### Table of crystals with the half-Heusler structure with their volumes per atom

For 13 crystals with the half-Heusler structure, the table gives the volumes per atom that optB86b-vdW calculations in VASP 6.6.1 yield. Unlike the other columns, the mean atomic mass comes from the formula alone, not from the calculations.

```
crystal  mean atomic mass (u)  volume per atom (Å³)
MnPtSb                    124                19.752
MgCuBi                     99                21.647
AlGaAu                     98                18.546
MgNiBi                     97                20.074
MgMnBi                     96                23.179
MnPdSb                     94                19.560
HfNiSi                     88                15.885
MnCuSb                     80                18.293
AlGaCu                     53                15.864
AlGaCo                     52                14.785
LiGaGe                     50                18.130
YHF                        36                12.990
LiGaSi                     35                16.748
```

The smallest volume per atom belongs to YHF (12.990 Å³), the largest volume per atom to MgMnBi (23.179 Å³). Crystals with a larger volume per atom mostly have a higher mean atomic mass as well. The tendency does not hold for MgMnBi and MnPtSb. Although MgMnBi has a larger volume per atom (23.179 Å³ against 19.752 Å³), its mean atomic mass is lower than that of MnPtSb (96 u against 124 u). On average, the volume per atom is 21.633 Å³ for the 3 crystals that contain magnesium and 17.055 Å³ for the rest.